# Computed change in volume per atom, maximum gap near the Fermi level and distance to the site's neighbours for point defects in crystals that contain gallium

Here we collect change in volume per atom, maximum gap near the Fermi level and distance to the site's neighbours of 9 point defects in crystals that contain gallium, each value calculated with PBEsol using the unnamed plane-wave code.

```json
[
  {"crystal": "Ga2O3", "crystal structure": "C2/m", "defect": "Be-doped, cell of 40 atoms", "change in volume (%)": -1.72, "max. gap near the Fermi level (eV)": 2.3, "mean distance to neighbours (Å)": 1.6866},
  {"crystal": "GaN", "crystal structure": "wurtzite", "defect": "5.56% Si", "change in volume (%)": -0.02, "max. gap near the Fermi level (eV)": 1.9, "mean distance to neighbours (Å)": 1.7869},
  {"crystal": "YGaO3", "crystal structure": "P6_3cm", "defect": "Al-doped, cell of 30 atoms", "change in volume (%)": -0.85, "max. gap near the Fermi level (eV)": 3.1, "mean distance to neighbours (Å)": 1.9021},
  {"crystal": "GaCuW2O8", "crystal structure": "P2", "defect": "6.25% N", "change in volume (%)": 0.08, "max. gap near the Fermi level (eV)": 1.0, "mean distance to neighbours (Å)": 1.9124},
  {"crystal": "VGaC2", "crystal structure": "Cm", "defect": "20% W", "change in volume (%)": 1.62, "max. gap near the Fermi level (eV)": 0.3, "mean distance to neighbours (Å)": 1.9753},
  {"crystal": "Li2AlGaO4", "crystal structure": "C222_1", "defect": "Zn-doped, cell of 32 atoms", "change in volume (%)": 2.53, "max. gap near the Fermi level (eV)": 3.4, "mean distance to neighbours (Å)": 2.0252},
  {"crystal": "AlGa3O6", "crystal structure": "R3", "defect": "8.33% Ge", "change in volume (%)": 1.30, "max. gap near the Fermi level (eV)": 2.9, "mean distance to neighbours (Å)": 2.0372},
  {"crystal": "Al2GaInN4", "crystal structure": "P-42m", "defect": "Sn-doped, +1% biaxial strain in the (001) plane, cell of 32 atoms", "change in volume (%)": 1.96, "max. gap near the Fermi level (eV)": 1.5, "mean distance to neighbours (Å)": 2.1055},
  {"crystal": "AgGaS2", "crystal structure": "I-42d", "defect": "10% In", "change in volume (%)": 1.32, "max. gap near the Fermi level (eV)": 0.8, "mean distance to neighbours (Å)": 2.4643}
]
```

Among these crystals, AgGaS2 with 10% In shows the largest distance to the site's neighbours (2.4643 Å), while Be-doped Ga2O3 shows the smallest (1.6866 Å). The table shows the distance to the site's neighbours mostly following the change in volume per atom: larger change in volume per atom, larger distance to the site's neighbours. Zn-doped Li2AlGaO4 and AgGaS2 with 10% In do not fit the tendency. With the larger change in volume per atom (2.53 % against 1.32 %), Zn-doped Li2AlGaO4 still has the smaller distance to the site's neighbours (2.0252 Å against 2.4643 Å). AlGa3O6 with 8.33% Ge matches AgGaS2 with 10% In closely in change in volume per atom (1.30 % against 1.32 %) but not in distance to the site's neighbours, where it has 2.0372 Å against 2.4643 Å.